# Table of mean nearest-neighbour distance and band gap for single layers

For 15 single layers, the mean nearest-neighbour distance and band gap were calculated with vdW-DF-cx using VASP, and the results are given below.

| crystal | mean nearest-neighbour distance (Å) | band gap (eV) |
|---|---|---|
| GeSb2Te3S | 2.8747 | 0.326 |
| GeSnTe4 | 2.8546 | 0.000 |
| CdSnTe2 | 2.8225 | 1.081 |
| InSbSe3 | 2.7674 | 0.722 |
| SnSe2 | 2.7204 | 0.733 |
| CdSnSe2 | 2.6387 | 1.486 |
| GeSnSe4 | 2.6136 | 0.178 |
| CdSnS2 | 2.5029 | 1.824 |
| GeSnS4 | 2.4652 | 0.921 |
| TiSeS | 2.4509 | 0.000 |
| WS2 | 2.4072 | 1.949 |
| ZrNCl | 2.3318 | 1.906 |
| SnO | 2.1410 | 2.435 |
| GeSnO4 | 1.9790 | 2.860 |
| BN | 1.4504 | 4.201 |

Crystals with a larger band gap mostly have a smaller mean nearest-neighbour distance, though not without exception. Against this tendency, CdSnTe2 combines a larger band gap than TiSeS (1.081 eV against 0.000 eV) with a mean nearest-neighbour distance that is larger (2.8225 Å against 2.4509 Å). The largest mean nearest-neighbour distance in the table belongs to GeSb2Te3S (2.8747 Å), the smallest to BN (1.4504 Å).